Take 19 point defects in crystals that contain nickel. Their distance to the site's neighbours and change in volume per atom were worked out with PBEsol in VASP, and that is what the table shows.

| crystal | crystal structure | defect | mean distance to neighbours (Å) | change in volume (%) |
|---|---|---|---|---|
| NiAg2Sn | P4/nmm | 12.5% Cd | 2.90 | 1.51 |
| Ni5Pt2 | R-3m | 5% Fe | 2.57 | 0.23 |
| Ni3PtSiGe | P3m1 | 16.7% Pd | 2.54 | -0.28 |
| MgNi2O4 | I4_1/a | 25% Mn | 1.90 | 1.23 |
| Mn3Ni3AsP2 | P-6 | 16.7% Bi | 2.59 | 5.24 |
| Ni2SiGe | P2_1/m | 25% Co | 2.50 | -1.03 |
| BaNiS2 | P4/nmm | 25% Al | 2.35 | 3.52 |
| Ni4Si3Ge | R3 | 12.5% Pd | 2.66 | 3.16 |
| NiPtIr2Si4 | Pm | Ru-doped, cell of 32 atoms | 2.58 | -0.26 |
| CoNi3Si8 | Pm-3m | 6.25% Al | 2.37 | 0.38 |
| Ni2SiO4 | spinel | Bi-doped, cell of 28 atoms | 2.12 | 7.31 |
| MnFeNi6 | P4/mmm | 4.17% Li, −2% biaxial strain in the (001) plane | 2.48 | 0.05 |
| Ni3Pb2S2 | R-3m | Sb-doped, −1.5% biaxial strain in the (0001) plane, cell of 28 atoms | 2.62 | -1.01 |
| BaNiSe2 | R-3m | As-doped, cell of 32 atoms | 2.43 | -0.64 |
| In5Ni6Cu | Pmm2 | 20% Pb | 2.59 | 1.33 |
| Fe6Co2Ni3Pt | Amm2 | 16.7% Ru | 2.54 | 1.07 |
| Fe5Co4Ni | P4/mmm | 10% Cu | 2.45 | -0.30 |
| KNiF3 | cubic perovskite | Au-doped, cell of 30 atoms | 2.25 | 4.80 |
| Ti2Ni | antifluorite | Pt-doped, cell of 24 atoms | 2.60 | 1.93 |

Sorting by distance to the site's neighbours leaves the changes in volume per atom scattered, so for this set there is no clear link between them. Bi-doped Ni2SiO4 comes out with the largest change in volume per atom in the table, 7.31 %, while Ni2SiGe with 25% Co has the smallest, -1.03 %.